**A table of band gaps for crystals of two elements**

For 10 crystals of two elements, the band gaps were calculated with PBE0+SOC in the unnamed code, and the table gathers the results. One column stands apart: the mean atomic mass follows from the composition, not from the calculations.

| crystal | mean atomic mass (u) | band gap (eV) |
|---|---|---|
| TlI (CsCl type) | 166 | 1.94 |
| Sb2Te3 (tetradymite) | 125 | 0.41 |
| YSb (rock salt) | 105 | 0.00 |
| LaS (rock salt) | 85 | 0.00 |
| InN (wurtzite) | 64 | 1.28 |
| BaS3 (P-42_1m) | 58 | 3.17 |
| BAs (zinc blende) | 43 | 2.75 |
| Ga2O3 (corundum) | 37 | 5.36 |
| GeO2 (rutile) | 35 | 4.59 |
| Li2Se (antifluorite) | 31 | 4.35 |

Where the mean atomic mass is higher, the band gap is usually smaller. The rule does not hold for every pair. TlI has a higher mean atomic mass than LaS (166 u against 85 u), yet a larger band gap (1.94 eV against 0.00 eV).